Calculated density of states near the Fermi level and work function of films that contain germanium

The density of states near the Fermi level and work function of 12 films that contain germanium are listed below. They were computed with VASP 6.6.1, using r2SCAN+rVV10. The structures used here come from an earlier relaxation with PBE.

| crystal | crystal structure | film | DOS within 0.2 eV of the Fermi level (states/eV per atom) | work function (eV) |
|---|---|---|---|---|
| NiPtGe2(010) | P2_1/m | 3.6 Å | 0.45 | 5.131 |
| Cu2GeSe3(010) | Imm2 | 5.9 Å | 0.20 | 5.018 |
| WGe2(100) | I4/mmm | 5.0 Å | 0.48 | 4.868 |
| PtW2Si2Ge(010) | – | 8 Å, Pt at the surface | 0.66 | 4.835 |
| CoPtGe2(100) | Pmn2_1 | 7.2 Å | 0.67 | 4.776 |
| CoNiSiGe(100) | P2_1 | 13.7 Å | 0.52 | 4.741 |
| Ni2SiGe(100) | P2_1 | 14.0 Å | 0.38 | 4.739 |
| WSiGe(010) | – | 8 Å, Ge at the surface | 0.54 | 4.499 |
| HfPtGe2(100) | Pmn2_1 | 7.7 Å | 0.61 | 4.498 |
| NbGe2(0001) | P6_222 | 6.8 Å | 0.72 | 4.335 |
| Ta3Si4Ge2(001) | C2 | 6.7 Å | 0.75 | 4.320 |
| LaPtGe(110) | I4_1md | 7.6 Å | 0.68 | 3.634 |

Of all crystals in the table, Ta3Si4Ge2(001) has the highest density of states near the Fermi level, at 0.75 states/eV per atom. The lowest density of states near the Fermi level belongs to Cu2GeSe3(010), at 0.20 states/eV per atom. The table shows an inverse link. A larger work function mostly comes with a lower density of states near the Fermi level. Compare PtW2Si2Ge(010) with Ni2SiGe(100). The work function is larger for PtW2Si2Ge(010) (4.835 eV) than for Ni2SiGe(100) (4.739 eV). Still, the density of states near the Fermi level of PtW2Si2Ge(010) is higher, at 0.66 states/eV per atom against 0.38 states/eV per atom.